**Calculated mean nearest-neighbour distance, electron affinity and minimum direct gap of sheets that contain iodine**

The mean nearest-neighbour distance, electron affinity and minimum direct gap of 8 sheets that contain iodine are shown below. They were computed with VASP at the PBE+D3(BJ) level.

| crystal | form | mean nearest-neighbour distance (Å) | electron affinity (eV) | minimum direct gap (eV) |
|---|---|---|---|---|
| PbI2 | single layer | 3.25 | 3.745 | 2.93 |
| LaIO | 2 layers | 2.75 | 3.176 | 3.28 |
| SnPb3I8 | single layer | 3.22 | 3.756 | 2.41 |
| SI2O6 | 2 layers | 1.72 | 5.295 | 2.12 |
| IO3 | 2 layers | 1.87 | 6.145 | 1.87 |
| SbAsI6 | single layer | 2.90 | 3.940 | 2.14 |
| Mg4I5Br3 | 2 layers | 2.78 | 2.695 | 3.68 |
| BiSbI6 | 3 layers | 3.04 | 3.939 | 2.18 |

If the crystals are ranked by minimum direct gap, the ranking by electron affinity runs exactly the other way. This holds without exception. The smallest electron affinity is found for Mg4I5Br3, with 2.695 eV. The largest is found for IO3, with 6.145 eV. The table holds 3 crystals that contain oxygen. The mean electron affinity is 4.872 eV for these and 3.615 eV for the rest.